# Calculated volume per atom and density of crystals of two elements

This table collects calculated volume per atom and density for 14 crystals of two elements. The calculations were carried out in VASP with PBE. It should be said that the mean atomic mass is taken from the formula and is not an output of the calculations.

```
crystal           volume per atom (Å³)  mean atomic mass (u)  density (g/cm³)
TlF (rock salt)                   22.9                 111.7             8.11
LiCl (P4_2/mnm)                   21.7                  21.2             1.62
Be3C (Fm-3m)                       7.7                   9.8             2.10
WSi4 (P-6m2)                      17.7                  59.2             5.57
ErNb2 (P6/mmm)                    21.6                 117.7             9.05
MgC (P2_1/m)                      13.0                  18.2             2.32
Ta5Si (I422)                      17.9                 155.5            14.42
CsTl (CsCl type)                  50.8                 168.6             5.51
B3C2 (P6_3/m)                      6.9                  11.3             2.73
Rb2Mg (I4/mcm)                    59.8                  65.1             1.81
Si5O (I4/mmm)                     15.1                  26.1             2.87
LiO (NiAs type)                    8.0                  11.5             2.39
LiRh2 (P-3m1)                     13.9                  70.9             8.47
Ga5N (P-6m2)                      16.3                  60.4             6.16
```

Looking at the density, the two ends of the range are Ta5Si at 14.42 g/cm³ and LiCl at 1.62 g/cm³. The data suggest that the density tends to increase with the mean atomic mass, even if not every crystal follows this. CsTl goes against this. Its mean atomic mass is higher than that of LiRh2 (168.6 u against 70.9 u), yet its density is lower (5.51 g/cm³ against 8.47 g/cm³). CsTl has heavier atoms than LiRh2, yet it is the less dense crystal. This is because density equals the mean atomic mass divided by the volume per atom, and each atom in CsTl occupies more room (50.8 Å³ against 13.9 Å³). For the 3 crystals that contain carbon, the average density comes to 2.38 g/cm³, against 6.00 g/cm³ for the remaining crystals.